Here we have 7 crystals that contain nitrogen. For each one, the volume per atom and formation energy were calculated with PET-OMat-S+D3(BJ) in UPET 0.3.1.

```
crystal    structure  volume per atom (Å³)  formation energy (eV/atom)
Zr3Ge3N8          C2                  12.7                     −0.8044
Li3GaN2     I4_1/amd                  10.9                     −0.4726
Al2InN3        P-3m1                   9.7                     −0.7849
Y3Sc2InN6       P2/m                  13.1                     −1.6129
Ga5InN6         P3m1                  12.2                     −0.4810
YSc2InN4       I-4m2                  12.4                     −1.4637
AlB5N6         P-6m2                  10.5                     −0.8031
```

In the table, Y3Sc2InN6 has the largest volume per atom. That value is 13.1 Å³. At the other end sits Al2InN3, with 9.7 Å³. The formation energy and the volume per atom tend to go opposite ways. A higher formation energy usually comes with a smaller volume per atom. There can be exceptions. Not every pair follows this. For Li3GaN2, the formation energy is −0.4726 eV/atom, above the −0.7849 eV/atom of Al2InN3. But the volume per atom of Li3GaN2 is 10.9 Å³, which is larger than the 9.7 Å³ of Al2InN3. Likewise for Ga5InN6 compared with AlB5N6. The higher formation energy belongs to Ga5InN6, with −0.4810 eV/atom against −0.8031 eV/atom. Its volume per atom should then follow the tendency. Instead it is larger, with 12.2 Å³ against 10.5 Å³ for AlB5N6.